Table of computed density of states near the Fermi level and defect formation energy for point defects in crystals that contain magnesium

We compute the density of states near the Fermi level and defect formation energy of 11 point defects in crystals that contain magnesium with PBEsol, using VASP 6.6.1, and collect the results in the table below.

| crystal | crystal structure | defect | DOS within 0.4 eV of the Fermi level (states/eV per atom) | defect formation energy (eV) |
|---|---|---|---|---|
| MgPd | CsCl type | Pd-on-Mg antisite, cell of 32 atoms | 0.368 | 2.2 |
| MgIn2 | I4/mmm | Mg-on-In antisite, cell of 27 atoms | 0.432 | -0.3 |
| Y2MgGe2 | P4/mbm | Y vacancy, cell of 29 atoms | 0.425 | 3.8 |
| Li2Mg3Au | P-3m1 | Li-on-Mg antisite (14-fold site), cell of 36 atoms | 0.357 | 0.2 |
| Mg4InSb | R-3m | Sb-on-In antisite, cell of 24 atoms | 0.283 | -0.3 |
| Mg3In | Cu3Au type | In interstitial, cell of 33 atoms | 0.382 | 2.2 |
| MgZnAg6 | P4/mmm | Zn-on-Mg antisite, cell of 32 atoms | 0.285 | 0.6 |
| CaMg14Nb | P-6m2 | Mg interstitial, cell of 49 atoms | 0.573 | 1.5 |
| Mg | hcp | H interstitial, cell of 37 atoms | 0.385 | 0.0 |
| LiMgPtSn | F-43m | Li vacancy, cell of 31 atoms | 0.274 | 0.5 |
| LiMg6MnO8 | P4/mmm | O vacancy (next to 4 Mg and 2 Mn), cell of 31 atoms | 0.045 | 5.1 |

Of all entries, the Mg interstitial in CaMg14Nb shows the highest density of states near the Fermi level, at 0.573 states/eV per atom, while the O vacancy in LiMg6MnO8 shows the lowest density of states near the Fermi level, at 0.045 states/eV per atom. We find no clear trend linking the density of states near the Fermi level to the defect formation energy across these crystals. The defect formation energy separates the Mg-on-In antisite in MgIn2 (-0.3 eV) from the Y vacancy in Y2MgGe2 (3.8 eV), even though their density of states near the Fermi level nearly matches (0.432 states/eV per atom and 0.425 states/eV per atom). We split the table into the 3 crystals that contain lithium and the others. Their mean density of states near the Fermi level is 0.225 states/eV per atom and 0.392 states/eV per atom, respectively. The defects carry no charge, and we compute their energies with the pure elements as the reservoir for exchanged atoms.